### Crystals that contain sulfur and their calculated mean nearest-neighbour distance, formation energy and band gap

This table reports calculated mean nearest-neighbour distance, formation energy and band gap for 10 crystals that contain sulfur. The calculations used rev-vdW-DF2 in VASP 6.6.1.

| crystal | structure | mean nearest-neighbour distance (Å) | formation energy (eV/atom) | band gap (eV) |
|---|---|---|---|---|
| Ag2SnPbS5 | P3m1 | 2.6468 | -0.2597 | 0.000 |
| Sn2Se3S | P3m1 | 2.6989 | -0.3749 | 0.514 |
| CdSn3S4 | P4mm | 2.6561 | -0.4121 | 0.000 |
| Hf2TiS6 | C2/m | 2.4801 | -1.6304 | 0.366 |
| ZrHfS4 | P-3m1 | 2.5544 | -1.7188 | 0.781 |
| ZrNbSn2Se4S4 | P3m1 | 2.6271 | -0.8237 | 0.000 |
| HfPtSnS6 | Cm | 2.4708 | -0.8804 | 1.099 |
| Cd2SeS | Amm2 | 2.6893 | -0.4328 | 0.000 |
| PtReS4 | P2/m | 2.3939 | -0.3423 | 0.000 |
| TiPtSe2S2 | Cm | 2.4163 | -0.8253 | 0.200 |

For the majority of entries, a larger band gap is accompanied by a lower formation energy. The tendency does not hold for Sn2Se3S relative to ZrNbSn2Se4S4: with 0.514 eV against 0.000 eV, Sn2Se3S has the larger band gap, but its formation energy of -0.3749 eV/atom is higher than that of ZrNbSn2Se4S4, -0.8237 eV/atom. The mean band gap is 0.749 eV among the 3 crystals that contain hafnium and 0.102 eV among the remainder.